Table of density, longitudinal speed of sound, transverse speed of sound and lattice parameter b for crystals of space group P1 that contain sulfur

This table gives calculated values of the density, longitudinal speed of sound, transverse speed of sound and lattice parameter b for 8 crystals of space group P1 that contain sulfur, obtained with PET-OMAD-S in UPET.

\begin{tabular}{lrrrr}
\hline
crystal & density (g/cm³) & longitudinal speed of sound (km/s) & transverse speed of sound (km/s) & b (Å) \\
\hline
CdPb3Te2SeS & 8.009 & 3.1 & 1.58 & 7.49 \\
Cu2HgPbSeS3 & 6.590 & 3.5 & 1.56 & 6.91 \\
ZnHgSnSeS3 & 5.420 & 3.2 & 1.79 & 5.65 \\
Zn2Cd3TeSeS3 & 5.207 & 4.0 & 2.00 & 8.20 \\
Zn4Cd6TeSe3S6 & 5.143 & 4.1 & 2.01 & 8.15 \\
BeAg2SiS4 & 4.248 & 4.9 & 2.32 & 6.26 \\
AlGaIn2S6 & 3.623 & 3.7 & 2.19 & 6.69 \\
Mg4Te2SeS & 3.381 & 4.1 & 1.95 & 8.22 \\
\hline
\end{tabular}

There is a general tendency for the density to be lower where the longitudinal speed of sound is higher. The tendency does not hold for Zn4Cd6TeSe3S6 and AlGaIn2S6. The longitudinal speed of sound of Zn4Cd6TeSe3S6, 4.1 km/s, is higher than that of AlGaIn2S6, 3.7 km/s, but its density, 5.143 g/cm³, is higher than the 3.623 g/cm³ of AlGaIn2S6.